### Table: shear modulus, lattice parameter a, formation energy and elastic constant C44 for crystals with the fluorite structure

The shear modulus, lattice parameter a, formation energy and elastic constant C44 of 12 crystals with the fluorite structure follow, all computed in SevenNet with SevenNet-0.

```
crystal  shear modulus (GPa)   a (Å)  formation energy (eV/atom)  C44 (GPa)
AuBi2                     10  7.0713                     -0.0593       7.85
SrCl2                     15  7.0509                     -2.5791      10.85
NiGe2                     17  5.7490                     -0.2173      15.77
CoGe2                     14  5.6742                     -0.1719      22.40
CaF2                      35  5.5187                     -3.9022      26.73
CdF2                      19  5.4832                     -2.1569      10.50
NiSi2                     22  5.4374                     -0.3747      30.95
CoSi2                     13  5.3630                     -0.4783      20.49
ZrO2                      93  5.1491                     -3.3101      62.36
SnO2                      59  5.1459                     -1.4514      20.72
HfO2                     106  5.0748                     -3.5092      72.17
TiO2                      96  4.8231                     -2.8780      49.08
```

A higher shear modulus mostly goes with a higher elastic constant C44. Compare CdF2 with CoGe2: the shear modulus of CdF2 is higher at 19 GPa (against 14 GPa), but its elastic constant C44 of 10.50 GPa is lower than the 22.40 GPa of CoGe2. Compare also SrCl2 with CoSi2: the higher shear modulus belongs to SrCl2 at 15 GPa, against 13 GPa for CoSi2, yet SrCl2 has the lower elastic constant C44, 10.85 GPa against 20.49 GPa.